Below are 15 films with (11-20) faces. For each one, VASP calculations at the PBE level give the band gap, mean nearest-neighbour distance and ionisation energy shown.

```
crystal             crystal structure    film  band gap (eV)  mean nearest-neighbour distance (Å)  ionisation energy (eV)
SrZn2Sb2(11-20)                 P-3m1   6.8 Å            0.6                                2.807                    3.80
AlSb(11-20)                  wurtzite   8.8 Å            1.3                                2.669                    5.05
Al4Bi2SbP(11-20)                 P3m1   4.3 Å            1.6                                2.561                    5.14
Ga3AsP2(11-20)                   P3m1   7.9 Å            1.2                                2.377                    5.22
ScCuS2(11-20)                    P3m1   3.8 Å            1.6                                2.303                    5.33
Al2In3As2P3(11-20)                R3m   4.1 Å            1.9                                2.442                    5.51
ZnSe(11-20)                  wurtzite  10.1 Å            1.9                                2.439                    5.80
BaSrF4(11-20)                    R-3m   6.4 Å            5.2                                2.519                    6.13
CsKBr2(11-20)                    R-3m   9.9 Å            3.8                                3.330                    5.45
MgCd2SeS2(11-20)                 P3m1   4.2 Å            2.4                                2.459                    6.16
Al3Ga2As5(11-20)                  R3m   4.1 Å            1.8                                2.420                    5.46
Ga5As4P(11-20)                    R3m   8.1 Å            1.1                                2.437                    5.04
BN(11-20)                    wurtzite   8.9 Å            3.8                                1.513                    6.63
Zn2CdSe3(11-20)                  P3m1   8.3 Å            1.6                                2.471                    5.74
BaMg2P2(11-20)                  P-3m1  11.0 Å            1.2                                2.703                    3.94
```

Sort the table by ionisation energy, and the band gap mostly increases along with it. ZnSe(11-20) does not fit this tendency: its ionisation energy is higher than that of CsKBr2(11-20) (5.80 eV against 5.45 eV), yet its band gap is smaller, 1.9 eV against 3.8 eV. CsKBr2(11-20) and Al3Ga2As5(11-20) have nearly the same ionisation energy (5.45 eV and 5.46 eV) but clearly different band gaps: 3.8 eV and 1.8 eV.